Calculated band gaps for crystals of two elements

I ran G0W0@PBEsol calculations in VASP for 11 crystals of two elements, and the table collects their band gaps. I used structures that had already been relaxed with PBE. The mean atomic mass is not a calculated result. It follows from the formula.

| crystal | band gap (eV) | mean atomic mass (u) |
|---|---|---|
| ZnO (rock salt) | 2.12 | 41 |
| Si3Ge (R3m) | 1.01 | 39 |
| FeP2 (Pnnm) | 0.49 | 39 |
| SiGe (Cm) | 0.92 | 50 |
| CuI (wurtzite) | 2.01 | 95 |
| ZrO2 (P4_2/mnm) | 5.14 | 41 |
| BaI2 (Pnma) | 5.08 | 130 |
| Li2O (Pn-3m) | 4.44 | 10 |
| TiO2 (rutile) | 3.18 | 27 |
| SiGe2 (C2/m) | 0.87 | 58 |
| GeO2 (rutile) | 3.09 | 35 |

I see no clear relation between mean atomic mass and band gap in this table. Of the entries, 3 contain silicon. Their mean band gap is 0.93 eV, while the other crystals come to 3.19 eV.